Computed volume per atom and bulk modulus for crystals that contain antimony

Using SIESTA, the volume per atom and bulk modulus were calculated at the revPBE+D3(BJ) level for 9 crystals that contain antimony, and the values are summarised in the following table.

```
crystal,structure,volume per atom (Å³),bulk modulus (GPa)
CsKAgSbCl6,F-43m,30.724,28
InSb,zinc blende,34.981,45
In4Sb3P,P-43m,32.432,48
In2SbP,P-4m2,30.033,53
In3SbAsP,Imm2,29.537,55
In3SbP2,P3m1,28.537,56
In4SbP3,P-43m,27.737,59
Ga3SbP2,P3m1,22.995,69
Ga3SbAsP,Imm2,23.928,70
```

Of the crystals considered, Ga3SbAsP has the highest bulk modulus, at 70 GPa, whereas CsKAgSbCl6, at 28 GPa, has the lowest. A higher bulk modulus is, on the whole, accompanied by a smaller volume per atom. InSb and CsKAgSbCl6 depart from this pattern: with 45 GPa against 28 GPa, InSb has the higher bulk modulus, yet its volume per atom of 34.981 Å³ is larger than the 30.724 Å³ found for CsKAgSbCl6.